**Calculated volume per atom and maximum atomic spin moment for crystals of space group Cmmm**

I calculated the volume per atom and maximum atomic spin moment of 16 crystals of space group Cmmm with PBEsol, using GPAW, and collected the results in the following table.

| crystal | volume per atom (Å³) | max. spin moment of an atom (μB) |
|---|---|---|
| MnPt5 | 14.7 | 3.56 |
| NaCoF4 | 12.8 | 3.09 |
| Fe3Co4Pt | 11.6 | 2.74 |
| HfVO4 | 11.2 | 1.00 |
| CrRhS2O2 | 13.1 | 2.09 |
| Fe4Co5Pt | 11.6 | 2.60 |
| VCdO3 | 16.0 | 1.01 |
| FeAgF4 | 14.1 | 3.97 |
| GaFeCo2 | 11.4 | 2.75 |
| Fe2PdPt | 13.4 | 2.84 |
| Mn3Cd2Re3Ge4 | 16.8 | 2.68 |
| TaFe | 14.2 | 1.62 |
| SrNi2O3 | 12.7 | 0.32 |
| NbCrS4 | 18.3 | 2.12 |
| Fe2Sn | 14.0 | 1.71 |
| Cr2MoO9 | 13.3 | 0.05 |

NbCrS4 came out with the largest volume per atom, 18.3 Å³, and HfVO4 with the smallest volume per atom, 11.2 Å³. Across the table, the volume per atom did not follow the maximum atomic spin moment in any clear way. CrRhS2O2 (2.09 μB) and NbCrS4 (2.12 μB) were nearly matched in maximum atomic spin moment, but not in volume per atom, where CrRhS2O2 had 13.1 Å³ and NbCrS4 had 18.3 Å³. The mean volume per atom was 11.8 Å³ for the 4 crystals that contain cobalt and 14.3 Å³ for the remaining ones.